Calculated volume per atom, band gap and effective hole mass for crystals of space group Cm

Calculations with PBEsol in VASP were carried out for 12 crystals of space group Cm. The table lists the resulting volume per atom, band gap and effective hole mass. Unlike the other columns, the mean atomic mass came directly from the composition.

<table>
<tr><th>crystal</th><th>mean atomic mass (u)</th><th>volume per atom (Å³)</th><th>band gap (eV)</th><th>hole mass (mₑ)</th></tr>
<tr><td>YSc4Ga2N7</td><td>36.16</td><td>11.36</td><td>0.53</td><td>0.660</td></tr>
<tr><td>Al4GaB3P8</td><td>28.62</td><td>16.86</td><td>0.57</td><td>0.335</td></tr>
<tr><td>Mg3ZnSe4</td><td>56.77</td><td>25.20</td><td>2.01</td><td>0.434</td></tr>
<tr><td>Zn5Te3Se2</td><td>86.76</td><td>25.63</td><td>1.02</td><td>0.194</td></tr>
<tr><td>ZrTi3S7O</td><td>39.60</td><td>19.72</td><td>0.46</td><td>1.309</td></tr>
<tr><td>Al3GaInSb5</td><td>87.43</td><td>30.16</td><td>0.64</td><td>0.114</td></tr>
<tr><td>Al3B3AsN5</td><td>21.53</td><td>10.47</td><td>1.09</td><td>0.572</td></tr>
<tr><td>La4C4S3O</td><td>59.66</td><td>20.84</td><td>1.85</td><td>2.224</td></tr>
<tr><td>Al3Ga2In3P8</td><td>50.79</td><td>22.07</td><td>1.30</td><td>0.246</td></tr>
<tr><td>Al5GaSb4P2</td><td>62.80</td><td>25.98</td><td>0.43</td><td>0.249</td></tr>
<tr><td>AlGa3InN5</td><td>42.10</td><td>9.89</td><td>0.84</td><td>0.582</td></tr>
<tr><td>ScSbTe2Se</td><td>100.18</td><td>28.35</td><td>0.30</td><td>0.240</td></tr>
</table>

The band gap did not follow the volume per atom in any evident way. Mg3ZnSe4 and Zn5Te3Se2 had nearly the same volume per atom (25.20 Å³ and 25.63 Å³) but clearly different band gap: 2.01 eV against 1.02 eV.

Averaged over the 3 crystals that contain antimony, the band gap was 0.46 eV. For the rest it was 1.07 eV. The band gap ranged from 0.30 eV for ScSbTe2Se to 2.01 eV for Mg3ZnSe4.

Band gaps from PBEsol tended to fall short of measured gaps. Whether each of these crystals could be synthesised was outside what the calculations showed. Some had been proposed only on paper.